Crystals of three elements: elastic constant C11, minimum direct gap and mean nearest-neighbour distance

Below are the calculated elastic constant C11, minimum direct gap and mean nearest-neighbour distance of 9 crystals of three elements. The calculations used PBE+U as implemented in the unnamed plane-wave code.

| crystal | structure | C11 (GPa) | minimum direct gap (eV) | mean nearest-neighbour distance (Å) |
|---|---|---|---|---|
| SiGeO4 | F-43m | 154.0 | 4.039 | 1.64 |
| SnPbO3 | cubic perovskite | 260.5 | 2.064 | 2.23 |
| HfGeO4 | F-43m | 109.8 | 4.459 | 1.78 |
| SrCeO3 | P3m1 | 173.9 | 2.244 | 2.31 |
| TiSiO4 | F-43m | 133.5 | 4.333 | 1.66 |
| SnSiO4 | F-43m | 119.5 | 2.791 | 1.67 |
| ZrSiO4 | F-43m | 120.5 | 4.893 | 1.69 |
| PbTiO3 | cubic perovskite | 280.3 | 2.025 | 2.15 |
| HfPbO3 | cubic perovskite | 312.1 | 2.455 | 2.26 |

There is a general tendency for a larger minimum direct gap to go with a lower elastic constant C11. The comparison of TiSiO4 with SnSiO4 runs against the tendency: the minimum direct gap of TiSiO4 is larger (4.333 eV against 2.791 eV), whereas its elastic constant C11 is higher (133.5 GPa against 119.5 GPa). In elastic constant C11, the table spans from HfGeO4, at 109.8 GPa, up to HfPbO3, at 312.1 GPa.